For 12 crystals that contain lithium, the table lists formation energy, band gap on the k-point mesh and volume per atom. These are calculated values, obtained with PBE+U in VASP. A gap below 0.1 eV counts as zero. Whether all of these crystals can be made is not something calculations like these can settle. Some of them exist only on paper.

```
crystal       structure  formation energy (eV/atom)  gap on the k-point mesh (eV)  volume per atom (Å³)
LiNi2SbO4        P4/nmm                      -1.488                          1.67                 13.01
Na4Li2Mn3O6        C2/c                      -1.809                          1.15                 12.65
LiMn3Co2O8           Cm                      -1.834                          0.42                 10.64
Li2Mn3CuO8         R-3m                      -1.857                          0.00                 10.31
Li7Mn2Co3O12       C2/m                      -1.986                          1.73                  8.35
LiV6O15              Cm                      -2.325                          0.28                 12.84
Li2FeHgF7          Imma                      -2.537                          2.53                 12.75
Li2FeSi2O6         C2/c                      -2.717                          3.27                 12.17
NaLiNiF4         P4_122                      -2.764                          5.49                 12.27
Cs2LiFe3F12        C2/m                      -2.870                          3.24                 16.24
LiGd4CuO7          C2/m                      -3.250                          3.11                 13.88
SrLiCrF6          P-31c                      -3.525                          4.33                 14.03
```

If you compare two crystals, the one with the higher formation energy usually has the smaller band gap on the k-point mesh. LiNi2SbO4 goes against this: its formation energy is higher than that of Li2Mn3CuO8 (-1.488 eV/atom against -1.857 eV/atom), yet its band gap on the k-point mesh is larger (1.67 eV against 0.00 eV). Likewise, Na4Li2Mn3O6 has a formation energy of -1.809 eV/atom and LiV6O15 one of -2.325 eV/atom, so the formation energy of Na4Li2Mn3O6 is higher. Even so, the band gap on the k-point mesh of Na4Li2Mn3O6 (1.15 eV) is larger than that of LiV6O15 (0.28 eV). Of all the crystals here, NaLiNiF4 has the largest band gap on the k-point mesh (5.49 eV) and Li2Mn3CuO8 the smallest (0.00 eV).